# Table of outward shift of the neighbours and density of states near the Fermi level for point defects in crystals that contain titanium

For 9 point defects in crystals that contain titanium, the table gives the outward shift of the neighbours and density of states near the Fermi level as calculated with PBEsol in the unnamed code.

```
crystal      crystal structure                                               defect  mean outward shift of neighbours (Å)  DOS within 0.4 eV of the Fermi level (states/eV per atom)
Hf3Ti3C2N4                  Cm  C vacancy (next to 2 Hf and 4 Ti), cell of 35 atoms                                 0.133                                                       0.32
TiTaNb2C4                 P2/m    Ta-on-Nb antisite (site 2 of 2), cell of 32 atoms                                -0.013                                                       0.33
HfTi2CN2                  Imm2            N vacancy (site 2 of 2), cell of 29 atoms                                 0.076                                                       0.34
ZrHfTi2N4                I-4m2           Ti vacancy (site 2 of 2), cell of 31 atoms                                 0.093                                                       0.36
TiVC2                   P4/mmm                         Ti vacancy, cell of 31 atoms                                 0.007                                                       0.38
TiCoF6                   Fm-3m                          F vacancy, cell of 31 atoms                                 0.061                                                       0.45
Ti8C5                     R-3m            C vacancy (site 1 of 3), cell of 25 atoms                                 0.056                                                       0.61
ZrTi2Ga4                I4/mmm                         Ti vacancy, cell of 27 atoms                                -0.068                                                       0.68
Ti3Co3SiGe2                P-6                         Ti vacancy, cell of 26 atoms                                -0.026                                                       0.73
```

For the outward shift of the neighbours, the extremes are the C vacancy in Hf3Ti3C2N4 at 0.133 Å and the Ti vacancy in ZrTi2Ga4 at -0.068 Å. In most cases, a crystal with a higher density of states near the Fermi level has a smaller outward shift of the neighbours. Against this tendency, the F vacancy in TiCoF6 has a higher density of states near the Fermi level than the Ta-on-Nb antisite in TiTaNb2C4 (0.45 states/eV per atom against 0.33 states/eV per atom) and still a larger outward shift of the neighbours (0.061 Å against -0.013 Å). Averaged over the 3 crystals that contain hafnium, the outward shift of the neighbours is 0.101 Å, compared with 0.003 Å for the rest.